For this report I calculated the net spin moments per atom of 9 crystals that contain germanium with PBE, using CP2K 2026.2, and the results are collected in the table. Before these calculations, I had relaxed the crystal structures with PBEsol. The mean atomic mass in the table is not a result of my calculations. It follows directly from the formula of each crystal.

```
crystal       structure  mean atomic mass (u)  net moment per atom (μB)
Mg2Cu2SiGeO8       Imm2                 28.89                      0.14
MnGeO3              R3c                 35.11                      0.00
Ti2V3Ge3       P6_3/mcm                 58.31                      0.34
ScCrGe2            Cmcm                 60.55                      0.49
Nb3Co3SiGe2       P-62m                 69.87                      0.18
HfMn6Ge6         P6/mmm                 72.61                      0.90
VNi2Pd3SiGe2         Pm                 73.44                      0.00
LaCrGe2            Cmcm                 84.04                      0.87
CoPd4PtSi2Ge         Pm                 89.83                      0.00
```

The mean net spin moment per atom is 0.08 μB among the 4 crystals that contain silicon and 0.52 μB among those that do not. I could not find any clear relation between the net spin moment per atom and the mean atomic mass in this table.